Calculated outward shift of the neighbours, maximum shift of a host atom and defect formation energy of point defects in crystals that contain cadmium

This entry gives the calculated outward shift of the neighbours, maximum shift of a host atom and defect formation energy for 8 point defects in crystals that contain cadmium, obtained with MACE-MPA-0 in MACE 0.3.16.

| crystal | crystal structure | defect | mean outward shift of neighbours (Å) | max. shift of a host atom (Å) | defect formation energy (eV) |
|---|---|---|---|---|---|
| ScInCdO4 | R3m | In vacancy, cell of 27 atoms | 0.321 | 0.46 | 7.3 |
| Cd5Te4S | R3m | Cd vacancy (site 2 of 5), cell of 29 atoms | 0.166 | 0.30 | 1.7 |
| Mg5Cd2O7 | C2/m | O vacancy (site 3 of 4), cell of 41 atoms | −0.007 | 0.73 | 5.9 |
| Sr2Cd5Pt5 | Amm2 | Cd vacancy (next to 2 Cd and 6 Pt), cell of 35 atoms | −0.084 | 0.27 | 0.9 |
| Ti2ZnCdO6 | R3 | Zn-on-Cd antisite, cell of 40 atoms | −0.111 | 0.15 | −0.4 |
| ZnCd3S4 | P-43m | Cd vacancy, cell of 31 atoms | −0.146 | 0.16 | 2.5 |
| CdPbAs2 | I-42d | As-on-Cd antisite, cell of 32 atoms | −0.168 | 0.17 | 0.7 |
| CdSe | zinc blende | Cd vacancy, cell of 31 atoms | −0.172 | 0.17 | 0.7 |

As a rule, the maximum shift of a host atom is larger where the defect formation energy is higher, with some exceptions. Against the trend, the maximum shift of a host atom of the Cd vacancy in ZnCd3S4 is smaller than that of the Cd vacancy in Sr2Cd5Pt5, 0.16 Å against 0.27 Å, although its defect formation energy is higher, 2.5 eV against 0.9 eV. Averaged over the 3 crystals that contain oxygen, the maximum shift of a host atom is 0.45 Å. The remaining crystals average 0.21 Å. The table places the O vacancy in Mg5Cd2O7 at the top in maximum shift of a host atom with 0.73 Å and the Zn-on-Cd antisite in Ti2ZnCdO6 at the bottom with 0.15 Å. Each defect is neutral, and its energy counts atoms as exchanged with the pure elements.